### Table of calculated surface energy and band gap: films that contain arsenic

The surface energy and band gap of 10 films that contain arsenic are listed in the table below. All values were calculated with LDA in Quantum ESPRESSO.

```
crystal         crystal structure    film  surface energy (J/m²)  band gap (eV)
TaAs(100)                  I4_1md   6.8 Å                   2.62          0.000
Nb2AsP(100)                  Imm2  10.0 Å                   2.81          0.000
CuAsN2(110)                 I-42d   4.8 Å                   0.98          0.000
SrPtAs(11-20)            P6_3/mmc   8.4 Å                   1.14          0.000
LaPd2As2(100)              I4/mmm   6.4 Å                   1.32          0.000
Al2SbAs(11-20)                R3m  18.7 Å                   0.72          0.493
GaB2AsN2(010)                  Cm   4.5 Å                   0.98          0.000
In3SbAsP(100)                Imm2   6.5 Å                   0.65          0.000
InAs(11-20)              wurtzite   4.3 Å                   0.52          1.653
In3AsP2(100)                 Imm2   8.3 Å                   0.72          1.061
```

Values of the surface energy range from 0.52 J/m² for InAs(11-20) to 2.81 J/m² for Nb2AsP(100). Across the table, a larger band gap mostly coincides with a lower surface energy.

The tendency does not hold for Al2SbAs(11-20) and In3SbAsP(100). With a band gap of 0.493 eV, Al2SbAs(11-20) exceeds In3SbAsP(100) (0.000 eV), but its surface energy, 0.72 J/m², is higher than that of In3SbAsP(100), 0.65 J/m². The 3 crystals that contain indium have a mean surface energy of 0.63 J/m², compared with 1.51 J/m² for the remaining crystals.